Computed density of states near the Fermi level and maximum atomic spin moment across crystals that contain tellurium

The density of states near the Fermi level and maximum atomic spin moment of 11 crystals that contain tellurium follow, all computed in FLEUR MaX-R8.1 with PBE. These calculations use structures relaxed earlier with PBEsol.

| crystal | structure | DOS within 0.2 eV of the Fermi level (states/eV per atom) | max. spin moment of an atom (μB) |
|---|---|---|---|
| Fe2TeSe | P-6m2 | 0.97 | 1.7 |
| Gd2TeSe | R-3m | 0.91 | 6.9 |
| MnPtTe2 | Pmma | 0.69 | 3.1 |
| CrPtTe2 | P-3m1 | 0.64 | 3.0 |
| CrCoTe2 | P-3m1 | 0.58 | 3.2 |
| VPtTe4 | P2/m | 0.56 | 1.6 |
| TaVTe4 | P2/m | 0.55 | 1.3 |
| MnZnTe2 | P-3m1 | 0.52 | 4.0 |
| MnZnTe2 | R-3m | 0.50 | 3.7 |
| MnHgTe2 | P-3m1 | 0.49 | 2.7 |
| CrFeTe2 | P-3m1 | 0.46 | 3.0 |

No clear trend links maximum atomic spin moment to density of states near the Fermi level in this table. The highest density of states near the Fermi level belongs to Fe2TeSe (0.97 states/eV per atom), the lowest to CrFeTe2 (0.46 states/eV per atom).